Calculated minimum direct gap and electron affinity for sheets that contain bromine

The table lists the minimum direct gap and electron affinity of 6 sheets that contain bromine, calculated with LDA in GPAW. The calculations start from structures that had already been relaxed with PBE+D3(BJ).

```
crystal            form  minimum direct gap (eV)  electron affinity (eV)
YBr3           2 layers                     3.59                   3.897
InBr3      single layer                     2.82                   4.315
BiBr3          2 layers                     2.70                   4.292
LiInI2Br2      2 layers                     1.48                   5.183
GaAgBr4    single layer                     1.28                   4.974
NbIBrO     single layer                     0.70                   4.720
```

Most crystals with a larger minimum direct gap have a smaller electron affinity, with some exceptions. Compare LiInI2Br2 and NbIBrO. With 1.48 eV, the minimum direct gap of LiInI2Br2 is larger than the 0.70 eV of NbIBrO, yet its electron affinity, 5.183 eV, is larger than 4.720 eV. LiInI2Br2 and YBr3 mark the two ends of the range in electron affinity, with 5.183 eV and 3.897 eV.